### Crystals of three elements, maximum atomic spin moment, density of states near the Fermi level and degree of spin polarisation near the Fermi level

Computed with PW91 (FLEUR): maximum atomic spin moment, density of states near the Fermi level and degree of spin polarisation near the Fermi level for 18 crystals of three elements. All structures had been relaxed with PBEsol before these runs. Only the mean atomic mass is not a calculated value. It follows from the formula.

```
crystal                    max. spin moment of an atom (μB)  DOS within 0.2 eV of the Fermi level (states/eV per atom)  degree of spin polarisation (%)  mean atomic mass (u)
Al5CoCu3 (P2/m)                                       0.564                                                       0.44                               12                 42.72
TiVO4 (Cmmm)                                          0.830                                                       0.46                               99                 27.13
LaCoO3 (cubic perovskite)                             1.202                                                       0.77                               77                 49.17
Mn3ZnN (Pm-3m)                                        1.219                                                       0.76                               18                 48.84
Co2NiRu (Cmmm)                                        1.306                                                       1.38                               16                 69.41
FeCoB2 (I-4m2)                                        1.498                                                       0.55                               43                 34.10
CdNi3O4 (Pm-3m)                                       1.559                                                       0.38                               26                 44.06
Cr3GaP (Pm-3m)                                        1.796                                                       0.83                               27                 51.34
Fe2NiRu (R-3m)                                        2.181                                                       1.17                               21                 67.86
LaFeO3 (cubic perovskite)                             2.315                                                       0.50                               65                 48.55
ZrCr2N3 (I4/mmm)                                      2.405                                                       0.36                               24                 39.54
FeCo2Ni4 (R-3m)                                       2.424                                                       1.08                               67                 58.35
Fe3Co4Ni (Amm2)                                       2.490                                                       1.00                               51                 57.74
Fe6CoPt (Amm2)                                        2.740                                                       0.63                               41                 73.64
FeCoNi6 (P4/mmm)                                      2.816                                                       1.26                               76                 58.37
Nd2CuO4 (I4/mmm)                                      2.842                                                       0.76                               90                 59.43
Fe2Co3Pt3 (P4mm)                                      2.913                                                       0.82                               35                109.22
Mn3CuO4 (R-3m)                                        3.944                                                       0.48                               54                 36.54
```

Co2NiRu has the highest density of states near the Fermi level (1.38 states/eV per atom), ZrCr2N3 the lowest (0.36 states/eV per atom). The density of states near the Fermi level and the mean atomic mass tend to move together: higher density of states near the Fermi level, higher mean atomic mass. Fe3Co4Ni and Fe6CoPt go against this: Fe3Co4Ni has the higher density of states near the Fermi level (1.00 states/eV per atom vs 0.63 states/eV per atom), yet its mean atomic mass is lower (57.74 u vs 73.64 u). Mean density of states near the Fermi level: 1.04 states/eV per atom for the 6 crystals that contain nickel, 0.61 states/eV per atom for the others.